The table below lists the minimum direct gaps of 6 crystals of space group Pmm2, calculated with WC in SIESTA 5.4.2. The crystal structures were relaxed beforehand with r2SCAN. Note on the columns: the mean atomic mass is obtained from the formula, not from the calculations.

| crystal | minimum direct gap (eV) | mean atomic mass (u) |
|---|---|---|
| Mg2Hg2Te3S | 0.55 | 108.08 |
| Mg2Cd2Te3S | 1.15 | 86.04 |
| NbPb2SbO6 | 1.19 | 72.51 |
| Mg2Zn2Te3S | 1.27 | 74.28 |
| Na2TaNbO6 | 2.05 | 41.58 |
| ScNbPb2O6 | 2.30 | 64.83 |

Reading down the minimum direct gap column, the largest value is that of ScNbPb2O6, 2.30 eV, and the smallest value is that of Mg2Hg2Te3S, 0.55 eV. As a rule, though not without exception, a crystal with a higher mean atomic mass has a smaller minimum direct gap. An exception: Mg2Zn2Te3S has a higher mean atomic mass than NbPb2SbO6 (74.28 u and 72.51 u), but the minimum direct gap of Mg2Zn2Te3S, 1.27 eV, is larger than that of NbPb2SbO6, 1.19 eV. For the 3 entries that contain niobium, the minimum direct gap averages 1.85 eV. For all other entries it averages 0.99 eV.